## Calculated density, volume per atom and net spin moment per atom for crystals of space group Pnma

We report the density, volume per atom and net spin moment per atom of 10 crystals of space group Pnma. Each value was calculated with PBEsol, as implemented in VASP 6.6.1.

| crystal | density (g/cm³) | volume per atom (Å³) | net moment per atom (μB) |
|---|---|---|---|
| KFeCl3 | 3.0 | 22.4 | 0.80 |
| YCrO3 | 5.8 | 10.7 | 0.60 |
| CeSi | 6.3 | 22.3 | 0.26 |
| LaFeO3 | 7.2 | 11.2 | 0.58 |
| MnCoP | 7.4 | 10.8 | 0.96 |
| Fe2P | 7.6 | 10.4 | 0.50 |
| MnCoB | 8.0 | 8.6 | 0.37 |
| Fe3C | 8.3 | 9.0 | 1.24 |
| Co3C | 9.0 | 8.7 | 0.70 |
| Co2As | 9.4 | 11.4 | 0.10 |

The net spin moment per atom and the volume per atom show no clear relation in this set. Of the crystals in the table, Fe3C has the largest net spin moment per atom (1.24 μB) and Co2As the smallest net spin moment per atom (0.10 μB).